For this exercise we calculated the band gap, ionisation energy and electron affinity of 11 films that contain phosphorus with LDA, using VASP, and collected the results in the table. Before the calculations, all structures were relaxed with a different method, r2SCAN.

| crystal | crystal structure | film | band gap (eV) | ionisation energy (eV) | electron affinity (eV) |
|---|---|---|---|---|---|
| Al4GaAsP4(11-20) | R3m | 5.8 Å | 0.4 | 5.7 | 5.283 |
| Ga5AsP3N(100) | Imm2 | 7.5 Å | 0.4 | 5.1 | 4.731 |
| In3SbAsP(100) | Imm2 | 8.7 Å | 0.5 | 4.9 | 4.355 |
| Al2SbP(11-20) | P3m1 | 18.4 Å | 0.7 | 4.8 | 4.147 |
| AlGa3PN3(010) | Cm | 8.3 Å | 1.2 | 5.3 | 4.125 |
| AlGa3InP5(11-20) | R3m | 7.8 Å | 1.2 | 5.6 | 4.370 |
| Ga3As2P(100) | I-4m2 | 4.0 Å | 1.5 | 5.4 | 3.949 |
| Al4As3P(010) | Cm | 9.9 Å | 1.6 | 5.7 | 4.084 |
| Al4SbAsP2(11-20) | R3m | 4.1 Å | 1.9 | 5.8 | 3.925 |
| Al2GaIn2P5(11-20) | R3m | 4.0 Å | 2.0 | 5.9 | 3.939 |
| BiPO4(001) | Cmcm | 14.4 Å | 3.7 | 7.5 | 3.762 |

Compare the band gap with the electron affinity: where the first is larger, the second is usually smaller. Compare AlGa3InP5(11-20) with Al2SbP(11-20). Although AlGa3InP5(11-20) has the larger band gap of the two (1.2 eV against 0.7 eV), its electron affinity of 4.370 eV is larger than the 4.147 eV of Al2SbP(11-20). No crystal in the table exceeds Al4GaAsP4(11-20) in electron affinity (5.283 eV), and none falls below BiPO4(001) (3.762 eV).